**Crystals that contain tellurium and their Fermi velocity and volume per atom**

Below are 7 crystals that contain tellurium. For each, the Fermi velocity and volume per atom are given. The values come from PBEsol calculations in GPAW 26.7.0.

| crystal | mean Fermi velocity (×10⁵ m/s) | volume per atom (Å³) |
|---|---|---|
| GaTlTeSe (P4mm) | 6.5 | 25.15 |
| AlAuTe2 (R3m) | 3.8 | 30.16 |
| MgCoTe2 (P-4m2) | 2.9 | 27.42 |
| CuSbTe2 (P3m1) | 4.2 | 30.42 |
| NiCuTe2 (R-3m) | 6.5 | 18.66 |
| ScTe (zinc blende) | 3.4 | 33.46 |
| HgGeTeS (P4/mmm) | 7.0 | 23.64 |

Of all entries, ScTe has the largest volume per atom: 33.46 Å³. At the other end is NiCuTe2, with 18.66 Å³. There is a negative tendency. Where the volume per atom is larger, the Fermi velocity is mostly lower. Compare CuSbTe2 and MgCoTe2. The volume per atom of CuSbTe2 is larger: 30.42 Å³ against 27.42 Å³. But its Fermi velocity is higher: 4.2 ×10⁵ m/s against 2.9 ×10⁵ m/s.